Electron affinity and minimum direct gap across films that contain gallium

Table below has 10 films that contain gallium. Columns: electron affinity and minimum direct gap. All values calculated with PBE in CP2K 2026.2. Note on geometry. Relaxed earlier with PBEsol, a different method.

| crystal | crystal structure | film | electron affinity (eV) | minimum direct gap (eV) |
|---|---|---|---|---|
| GaF3(10-10) | R-3c | 7.2 Å | 5.87 | 3.69 |
| NbGaO4(010) | Cmmm | 10.0 Å | 5.68 | 1.66 |
| Al3Ga2As3P2(11-20) | R3m | 5.9 Å | 5.11 | 0.37 |
| AlGaIn2O6(11-20) | R-3 | 5.3 Å | 4.86 | 1.57 |
| Ga2AsN(11-20) | R3m | 5.4 Å | 4.53 | 0.57 |
| GaAlSb2(11-20) | P3m1 | 8.7 Å | 3.92 | 1.30 |
| GaAlN2(11-20) | R3m | 6.3 Å | 3.70 | 2.22 |
| AlGa2In2As5(100) | Imm2 | 4.1 Å | 3.61 | 1.35 |
| GaInSbAs(11-20) | R3m | 4.3 Å | 3.60 | 1.53 |
| ScGaO3(100) | C2/m | 6.3 Å | 2.97 | 3.70 |

In this table, electron affinity does not track minimum direct gap in any visible way. GaF3(10-10) and ScGaO3(100) barely differ in minimum direct gap (3.69 eV, 3.70 eV). In electron affinity they are well apart (5.87 eV, 2.97 eV).